### How crystals with the Heusler structure compare: longitudinal speed of sound and lattice parameter a

Below are calculated longitudinal speed of sound and lattice parameter a for 14 crystals with the Heusler structure. The calculations used MACE-MPA-0 and ran in MACE 0.3.16.

| crystal | longitudinal speed of sound (km/s) | a (Å) |
|---|---|---|
| Zn2RhRu | 4.94 | 6.06 |
| Al2RhRu | 7.08 | 6.00 |
| TmInAu2 | 3.08 | 6.95 |
| CsNa2Sb | 2.47 | 8.08 |
| TiFeCo2 | 5.73 | 5.81 |
| Li2LaIn | 4.48 | 7.08 |
| MnAlFe2 | 6.52 | 5.71 |
| NaLi2Pb | 3.46 | 7.07 |
| TaAlRu2 | 6.51 | 6.18 |
| LiRu2W | 5.56 | 6.04 |
| Li2TmIn | 3.84 | 6.81 |
| SrCaCd2 | 3.18 | 7.95 |
| InFeCo2 | 5.38 | 5.98 |
| RuWGe2 | 4.76 | 6.17 |

In most cases, the crystal with the larger lattice parameter a has the lower longitudinal speed of sound. Not every crystal fits. TaAlRu2 has a larger lattice parameter a than InFeCo2, 6.18 Å against 5.98 Å. Yet its longitudinal speed of sound is higher, 6.51 km/s against 5.38 km/s. Compare Zn2RhRu and Al2RhRu. Their lattice parameter a barely differs: 6.06 Å against 6.00 Å. Their longitudinal speed of sound does: 4.94 km/s against 7.08 km/s.